vdW-DF-cx calculations in VASP give the shear modulus and band gap of the 9 crystals that contain oxygen listed here.

```
crystal,shear modulus (GPa),band gap (eV)
CdO (rock salt),48.38,0.0
BaNbO3 (cubic perovskite),93.92,0.0
LaNbO3 (cubic perovskite),34.20,0.0
ZnO (rock salt),66.32,0.9
ZrGeO3 (cubic perovskite),69.84,1.4
HfGeO3 (cubic perovskite),80.19,1.5
GeSnO3 (cubic perovskite),77.33,1.7
TiGeO3 (cubic perovskite),89.07,2.0
CO2 (P4_2/mnm),2.67,6.6
```

Across this table, band gap and shear modulus are not clearly related. The shear modulus ranges from 2.67 GPa for CO2 to 93.92 GPa for BaNbO3. Averaged over the 4 crystals that contain germanium, the shear modulus is 79.11 GPa, against 49.10 GPa for the others. In the series TiGeO3 89.07 GPa, ZrGeO3 69.84 GPa, HfGeO3 80.19 GPa, one element moves down its group, but the shear modulus does not change in one direction throughout.